**Elemental crystals: calculated product of resistivity and mean free path, basal-plane Drude plasma energy, volume per atom and density**

For 7 elemental crystals, the table reports product of resistivity and mean free path, basal-plane Drude plasma energy, volume per atom and density. All entries come from optB88-vdW calculations run in VASP 6.6.1.

```
crystal  structure  resistivity × mean free path (×10⁻¹⁶ Ω m²)  basal-plane Drude plasma energy (eV)  volume per atom (Å³)  density (g/cm³)
Ti          P6/mmm                                       13.65                                  3.19                  16.8             4.73
Ru             hcp                                        4.61                                  8.40                  13.8            12.16
Re             hcp                                        5.86                                  7.00                  15.0            20.58
Be             hcp                                       19.74                                  5.99                   7.9             1.88
Os             hcp                                        5.48                                  7.95                  14.4            21.92
Tc             hcp                                        4.87                                  7.57                  14.4            11.27
Ti             hcp                                       11.55                                  3.86                  17.0             4.67
```

At 8.40 eV, the basal-plane Drude plasma energy of Ru is the highest listed. Ti (P6/mmm) sits at the other end with 3.19 eV. In general, a higher basal-plane Drude plasma energy goes with a smaller product of resistivity and mean free path in this table. Be and Ti (P6/mmm) run against this tendency: Be has the higher basal-plane Drude plasma energy of the two (5.99 eV against 3.19 eV), yet its product of resistivity and mean free path is larger (19.74 ×10⁻¹⁶ Ω m² against 13.65 ×10⁻¹⁶ Ω m²).